Calculated change in volume per atom and distance to the site's neighbours of zinc-doped crystals

The change in volume per atom and distance to the site's neighbours of 8 zinc-doped crystals are shown below. They were computed with UPET at the PET-OMat-S level.

| crystal | crystal structure | defect | change in volume (%) | mean distance to neighbours (Å) |
|---|---|---|---|---|
| Ag | hcp | Zn-doped, cell of 36 atoms | −0.41 | 2.9055 |
| MgMn | CsCl type | Zn-doped, cell of 32 atoms | 0.37 | 2.8075 |
| AlP | zinc blende | Zn-doped, cell of 54 atoms | 0.14 | 2.3822 |
| VAlO4 | P6_3mc | Zn-doped, cell of 36 atoms | 2.36 | 1.9288 |
| LiCoO2 | R-3m | Zn-doped, cell of 28 atoms | 2.29 | 2.0751 |
| Al4In2As5P | P3m1 | Zn-doped, cell of 36 atoms | 0.12 | 2.7175 |
| AlInP2 | R3m | Zn-doped, cell of 28 atoms | 0.13 | 2.4412 |
| In6Sb5As | P-4m2 | Zn-doped, cell of 24 atoms | −2.05 | 2.6813 |

The change in volume per atom and the distance to the site's neighbours tend to move in opposite directions. A larger change in volume per atom usually goes with a smaller distance to the site's neighbours. Compare Zn-doped MgMn and Zn-doped AlInP2. The change in volume per atom is 0.37 % for Zn-doped MgMn and 0.13 % for Zn-doped AlInP2. The distance to the site's neighbours is 2.8075 Å for Zn-doped MgMn and 2.4412 Å for Zn-doped AlInP2. So Zn-doped MgMn has the larger change in volume per atom but the larger distance to the site's neighbours. The distance to the site's neighbours ranges from 1.9288 Å for Zn-doped VAlO4 to 2.9055 Å for Zn-doped Ag.